### Computed formation energy and lattice parameter a for crystals of space group F-43m that contain nitrogen

We report the calculated formation energy and lattice parameter a of 7 crystals of space group F-43m that contain nitrogen. All values come from PBE runs in GPAW.

```
crystal    formation energy (eV/atom)   a (Å)
Ge5SnN8                        0.1295  8.4659
YFeNi4N8                       0.3657  8.2822
SiGe5N8                       −0.0328  8.2343
Si4GePbN8                     −0.3393  8.1996
ZrSi4GeN8                     −0.7104  8.1509
HfSi4GeN8                     −0.7162  8.1497
TiSi4GeN8                     −0.7431  8.0285
```

Crystals with a larger lattice parameter a tend to have a higher formation energy as well. Compared with YFeNi4N8, Ge5SnN8 has a larger lattice parameter a, 8.4659 Å against 8.2822 Å, and nevertheless a lower formation energy, 0.1295 eV/atom against 0.3657 eV/atom. With 0.3657 eV/atom, YFeNi4N8 shows the highest formation energy. TiSi4GeN8 shows the lowest, with −0.7431 eV/atom. The formation energy shows no steady trend as one element descends its group: TiSi4GeN8 −0.7431 eV/atom, ZrSi4GeN8 −0.7104 eV/atom, HfSi4GeN8 −0.7162 eV/atom.